**Computed density, mean nearest-neighbour distance and formation energy of crystals that contain tantalum**

Calculations with LDA in SIESTA supplied the density, mean nearest-neighbour distance and formation energy shown for the 6 crystals that contain tantalum in this table. The mean atomic mass in the table is not a calculated result but follows directly from the chemical formula.

```
crystal,mean atomic mass (u),density (g/cm³),mean nearest-neighbour distance (Å),formation energy (eV/atom)
Ca2TaO4 (Cmce),46.44,6.097,2.061,-3.396
Ta2WMoSi8 (Cmm2),72.20,8.803,2.612,-0.506
K2TaNbO6 (Fm-3m),44.80,6.031,2.137,-3.159
TaW6 (C2/m),183.43,19.450,2.708,-0.059
TaBiS4 (P2/m),86.36,6.713,2.484,-0.895
TaVO5 (Pm),44.56,6.326,1.814,-2.981
```

The highest formation energy in the set belongs to TaW6 (-0.059 eV/atom), and the lowest belongs to Ca2TaO4 (-3.396 eV/atom). The density and the formation energy move largely in step, and a higher formation energy is found mostly among the crystals whose density is higher. Among the crystals that break the pattern are Ca2TaO4 and K2TaNbO6, where a higher density for Ca2TaO4 (6.097 g/cm³ against 6.031 g/cm³) goes with a lower formation energy (-3.396 eV/atom against -3.159 eV/atom). Averaged over the 3 crystals that contain oxygen, the formation energy is -3.179 eV/atom, against -0.487 eV/atom for the rest.